# Calculated minimum optical phonon frequency, formation energy and volume per atom for crystals of space group P2/m

The table gives calculated minimum optical phonon frequency, formation energy and volume per atom for 9 crystals of space group P2/m. The calculations were done in SIESTA 5.4.2 at the PBE level.

| crystal | min. optical phonon at Γ (cm⁻¹) | formation energy (eV/atom) | volume per atom (Å³) |
|---|---|---|---|
| NiPtRu2 | 83 | 0.1144 | 13.658 |
| NiPtMo2 | 57 | 0.0184 | 14.579 |
| LaScF6 | -244 | -4.0016 | 15.293 |
| ScCrMo2 | 144 | 0.2271 | 15.782 |
| ZrCrMo2 | 154 | 0.1737 | 16.169 |
| NbW2Mo | 143 | -0.0641 | 16.500 |
| Li2HfNiS4 | -86 | -1.1603 | 17.219 |
| La4SeSO4 | 88 | -3.1973 | 20.626 |
| Mg5Hg | 32 | -0.1102 | 21.788 |

Crystals with a higher formation energy mostly also have a higher minimum optical phonon frequency. One case that goes against this is NiPtRu2 compared with NbW2Mo. With a formation energy of 0.1144 eV/atom against -0.0641 eV/atom, NiPtRu2 has the higher formation energy, but its minimum optical phonon frequency of 83 cm⁻¹ is lower than the 143 cm⁻¹ of NbW2Mo. For the 4 crystals in the table that contain molybdenum, the mean minimum optical phonon frequency comes to 124 cm⁻¹. For all the others it is -25 cm⁻¹. Of all the crystals in the table, ZrCrMo2 has the highest minimum optical phonon frequency (154 cm⁻¹) and LaScF6 the lowest (-244 cm⁻¹). Some frequencies in the table are negative. That is the usual way of listing imaginary frequencies, and it tells us the structure is not stable in this form.